This table holds calculated band gaps for 12 crystals of space group P3m1. The method is G0W0@PBE, and the program is VASP 6.6.1. The geometries come from an earlier relaxation with PBE+D3(BJ). The mean atomic mass is not a calculated result. It follows from the formula.

| crystal | mean atomic mass (u) | band gap (eV) |
|---|---|---|
| Mg2BrCl3 | 39.14 | 7.19 |
| Ga4SeS3 | 56.76 | 2.22 |
| Zn2PI | 72.16 | 1.69 |
| Sn3SeS5 | 66.16 | 1.46 |
| Al4TeSe2S | 53.19 | 1.42 |
| Al2Ga2Te2SeS | 69.96 | 1.32 |
| Hf3Se2S4 | 91.29 | 1.24 |
| WMoSe3S | 91.46 | 1.14 |
| LaAlTe3 | 109.74 | 1.03 |
| W3MoTe2Se6 | 114.71 | 0.91 |
| Mo2TeSe2S | 84.92 | 0.85 |
| Ga4Te3S | 86.72 | 0.65 |

A larger band gap tends to go with a lower mean atomic mass. Compare WMoSe3S with Mo2TeSe2S. With 1.14 eV, WMoSe3S has the larger band gap (against 0.85 eV), yet its mean atomic mass of 91.46 u is higher than the 84.92 u of Mo2TeSe2S. Band gap ranges from 0.65 eV for Ga4Te3S to 7.19 eV for Mg2BrCl3.